Here we look at 13 films with (010) faces. For each one, the table gives the work function and density of states near the Fermi level, calculated with LDA using GPAW 26.7.0. The crystal structures used here were relaxed beforehand with a different method, r2SCAN.

```
crystal	crystal structure	film	work function (eV)	DOS within 0.2 eV of the Fermi level (states/eV per atom)
Ti2SiGe(010)	C2/m	7.3 Å	4.22	0.82
VW3(010)	Cmmm	11.1 Å	5.05	0.79
TiPtGe2(010)	Pmc2_1	12.9 Å	5.10	0.69
TiMoP2(010)	Imm2	8.2 Å	4.80	0.67
VWSi4(010)	Cmmm	11.7 Å	4.49	0.59
CaGaPt(010)	Pnma	8.8 Å	3.79	0.56
YWO4(010)	Cmmm	13.8 Å	4.38	0.53
IrGe(010)	Pnma	7.1 Å	4.97	0.52
NiGe(010)	Pnma	6.9 Å	4.85	0.50
YNiC2(010)	Amm2	9.0 Å	4.51	0.42
PdPtSi2(010)	P2_1/m	7.1 Å	5.04	0.36
NiSi(010)	Pmmn	16.4 Å	5.10	0.30
Si6GeC(010)	Cm	9.1 Å	4.96	0.27
```

It is natural to ask whether the work function and the density of states near the Fermi level are linked. For the crystals in this table, there is no clear sign that they are. It is instructive to compare IrGe(010) with Si6GeC(010). Their work function is almost the same (4.97 eV and 4.96 eV), yet the density of states near the Fermi level is 0.52 states/eV per atom for IrGe(010) and 0.27 states/eV per atom for Si6GeC(010).